Table of volume per atom, formation energy and density for crystals that contain selenium

For 10 crystals that contain selenium, the table gives the volume per atom, formation energy and density as calculated with PET-OMat-S in UPET. The column of mean atomic mass needs no calculation. We read it off the formula.

```
crystal               volume per atom (Å³)  formation energy (eV/atom)  density (g/cm³)  mean atomic mass (u)
Cu2Se (antifluorite)                 16.49                      0.0182             6.92                    69
Mg2Sn3SeS4 (Imm2)                    23.09                     −0.7420             4.40                    61
SnPb4Se3S2 (R-3m)                    28.39                     −0.5317             7.30                   125
HgPb2Te2Se (P-3m1)                   31.46                     −0.3009             8.35                   158
MnGa2Se4 (I-42m)                     25.54                     −0.5578             4.74                    73
MgHg3Te3Se (P4/mmm)                  27.55                     −0.2046             8.20                   136
MgCd4Se5 (I-4m2)                     29.28                     −0.7494             4.93                    87
Pb6Se5S (C2/m)                       29.53                     −0.5616             7.83                   139
MgGa2Se4 (I-42m)                     26.11                     −0.7717             4.36                    69
Zn2CdHgTe2Se2 (Pm)                   29.89                     −0.4596             5.95                   107
```

Crystals with a higher mean atomic mass mostly have a larger volume per atom as well. MgHg3Te3Se and MgCd4Se5 break the tendency. The mean atomic mass is higher for MgHg3Te3Se (136 u, against 87 u), while the volume per atom is smaller for MgHg3Te3Se (27.55 Å³, against 29.28 Å³). The volume per atom is largest for HgPb2Te2Se and smallest for Cu2Se: 31.46 Å³ against 16.49 Å³. On average, the volume per atom is 29.79 Å³ for the 3 crystals that contain lead and 25.42 Å³ for the others.